# Films with (110) faces: calculated surface energy and mean nearest-neighbour distance

The following values of surface energy and mean nearest-neighbour distance were obtained from PET-MAD-S 1.6 calculations in UPET for 10 films with (110) faces.

```
crystal       crystal structure    film  surface energy (J/m²)  mean nearest-neighbour distance (Å)
Mo(110)                     bcc   8.9 Å                  3.005                                 2.63
TiO2(110)                rutile   9.7 Å                  0.988                                 1.89
TiVCN(110)               P4/mmm  10.4 Å                  1.362                                 2.03
MgAg(110)             CsCl type   7.0 Å                  0.978                                 2.80
NbP(110)                 I4_1md   5.9 Å                  2.188                                 2.46
HfTiSi2(110)             P2_1/m  15.1 Å                  2.265                                 2.50
ZnO(110)              rock salt   4.5 Å                  1.934                                 2.07
YRh(110)              CsCl type   4.8 Å                  1.300                                 2.73
HfTiC2(110)              P4/mmm   4.5 Å                  1.907                                 2.14
GaP(110)            zinc blende  15.6 Å                  0.876                                 2.34
```

Of all crystals listed, MgAg(110) has the largest mean nearest-neighbour distance (2.80 Å), while TiO2(110) has the smallest (1.89 Å). In this set of crystals, the mean nearest-neighbour distance does not follow the surface energy in any recognizable way. For TiO2(110) and MgAg(110), the surface energy is nearly equal (0.988 J/m² and 0.978 J/m²), while the mean nearest-neighbour distance differs markedly (1.89 Å and 2.80 Å).